**Computed Debye temperature, mean nearest-neighbour distance, density and lattice parameter c of crystals of space group P4/mmm that contain sulfur**

Each of the 10 crystals of space group P4/mmm that contain sulfur in the table has been treated with r2SCAN in VASP, and the Debye temperature, mean nearest-neighbour distance, density and lattice parameter c given there are the results of these calculations.

| crystal | elastic Debye temperature (K) | mean nearest-neighbour distance (Å) | density (g/cm³) | c (Å) |
|---|---|---|---|---|
| Pt2SeS | 235.0 | 2.57 | 12.2 | 5.1569 |
| Pb2SeS | 217.8 | 3.04 | 7.8 | 6.0957 |
| CdHgS2 | 229.9 | 2.75 | 7.5 | 5.5053 |
| Cd2TeS | 247.3 | 2.89 | 6.5 | 5.7893 |
| Sn3PbSe2S2 | 249.3 | 2.98 | 6.2 | 5.9554 |
| Sn3PbSeS3 | 258.2 | 2.95 | 5.9 | 5.9181 |
| Sn2TeS | 242.9 | 3.06 | 5.7 | 6.1341 |
| Ge2TeS | 329.7 | 2.86 | 5.4 | 5.7206 |
| Ca2SeS | 387.7 | 2.91 | 3.2 | 5.8281 |
| SrCaS2 | 392.6 | 2.94 | 3.1 | 5.8889 |

Crystals with a higher density tend to have a lower Debye temperature. The tendency is not without exceptions. Thus Sn3PbSe2S2 has a higher density than Sn2TeS (6.2 g/cm³ against 5.7 g/cm³), yet its Debye temperature is higher: 249.3 K compared with 242.9 K. At the upper end of the Debye temperature values stands SrCaS2 with 392.6 K. The lower end is held by Pb2SeS, with 217.8 K.